# Overview of minimum direct gaps for crystals that contain tin

For 14 crystals that contain tin, the table lists minimum direct gaps. These are calculated values, obtained with PBE+D3(BJ) in Quantum ESPRESSO 7.5. The crystal structures themselves come from an earlier relaxation with PBE. The mean atomic mass isn't a calculated result, of course: it follows directly from the formula.

\begin{tabular}{lrrr}
\hline
crystal & structure & minimum direct gap (eV) & mean atomic mass (u) \\
\hline
Zn2SiSnO6 & R3 & 1.8 & 37.4 \\
GeSnO4 & Pmn2\_1 & 0.7 & 42.6 \\
SnCO4 & Cc & 1.9 & 32.5 \\
ZnSnO3 & C2/m & 0.7 & 46.4 \\
GeSnO4 & Cc & 2.7 & 42.6 \\
Mg2SnO4 & Pbam & 2.8 & 33.0 \\
SnSiO4 & Cc & 2.9 & 35.1 \\
Sn3N4 & Fd-3m & 0.2 & 58.9 \\
AuSn2PO6 & Pmm2 & 0.6 & 56.1 \\
SrSnO3 & Imma & 1.7 & 50.9 \\
Rb2SrSnBr6 & P2\_1/c & 1.7 & 85.7 \\
ZnSnN2 & Pna2\_1 & 0.2 & 53.0 \\
SrSnO3 & I4/mcm & 1.6 & 50.9 \\
Mg2SnO4 & spinel & 2.0 & 33.0 \\
\hline
\end{tabular}

Broadly, the higher the mean atomic mass, the smaller the minimum direct gap, though the rule is not strict. SnSiO4 has a higher mean atomic mass than SnCO4 (35.1 u against 32.5 u), but its minimum direct gap, 2.9 eV, is larger than that of SnCO4, 1.9 eV. The 11 crystals that contain oxygen have a mean minimum direct gap of 1.8 eV, compared with 0.7 eV for the rest.